## Films with (110) faces: surface energy and mean nearest-neighbour distance

Calculated surface energy and mean nearest-neighbour distance of 14 films with (110) faces are given below. Method: PET-OMat-S. Program: UPET.

| crystal | crystal structure | film | surface energy (J/m²) | mean nearest-neighbour distance (Å) |
|---|---|---|---|---|
| MnCo2Ge(110) | Heusler | 8.0 Å | 1.9 | 2.4274 |
| AlFe(110) | CsCl type | 8.1 Å | 1.8 | 2.5176 |
| Nb3ZnNi(110) | I4mm | 9.3 Å | 1.7 | 2.6167 |
| TiNbAl2Ru(110) | I4mm | 6.5 Å | 1.7 | 2.6131 |
| AlNi(110) | CsCl type | 12.1 Å | 1.6 | 2.4689 |
| CoRu2Sn(110) | Heusler | 4.3 Å | 1.4 | 2.5281 |
| NiPdSi(110) | half-Heusler | 5.9 Å | 1.3 | 2.3518 |
| HfSiO4(110) | I4_1/amd | 7.0 Å | 1.2 | 1.7303 |
| Al2Pd3(110) | I4/mmm | 6.5 Å | 1.2 | 2.5361 |
| Ta2VC3(110) | I4/mmm | 8.7 Å | 1.1 | 2.0942 |
| GaAlP2(110) | I-42d | 9.6 Å | 0.8 | 2.3591 |
| Ga2Au(110) | antifluorite | 6.6 Å | 0.6 | 2.6562 |
| CdAuSb(110) | half-Heusler | 4.7 Å | 0.3 | 2.7736 |
| CaGa2C2(110) | P2/m | 10.2 Å | -0.1 | 2.0311 |

Surface energy ranges from -0.1 J/m² for CaGa2C2(110) to 1.9 J/m² for MnCo2Ge(110). For these crystals, surface energy and mean nearest-neighbour distance are not related in any evident way. Crystals that contain gallium (3 of them) average 0.4 J/m² in surface energy. The remaining crystals average 1.4 J/m².